### Computed energy above the bulk and electron affinity of sheets that contain iodine

We consider 10 sheets that contain iodine. Their energy above the bulk and electron affinity were computed in Quantum ESPRESSO 7.5 at the rev-vdW-DF2 level and are listed below.

| crystal | form | energy above the bulk (J/m²) | electron affinity (eV) |
|---|---|---|---|
| TlI | 3 layers | 0.32 | 3.098 |
| InI | 2 layers | 0.35 | 3.201 |
| PbI2 | 4 layers | 0.17 | 4.063 |
| CdI2 | 2 layers | 0.22 | 4.179 |
| SbI3 | 2 layers | 0.20 | 4.196 |
| GeSnPI | single layer | 0.29 | 4.318 |
| PbIF | 2 layers | 0.25 | 4.534 |
| Sn2SbS2I3 | 2 layers | 0.34 | 4.558 |
| La2GeI2 | 3 layers | 0.22 | 4.635 |
| SnPbI6 | single layer | 0.23 | 5.597 |

Of all entries, InI has the highest energy above the bulk (0.35 J/m²). At the other end stands PbI2, with 0.17 J/m². In this table, the energy above the bulk and the electron affinity show no clear relation. We may divide the table into two groups. The 3 crystals that contain lead have a mean energy above the bulk of 0.22 J/m². The others have one of 0.28 J/m².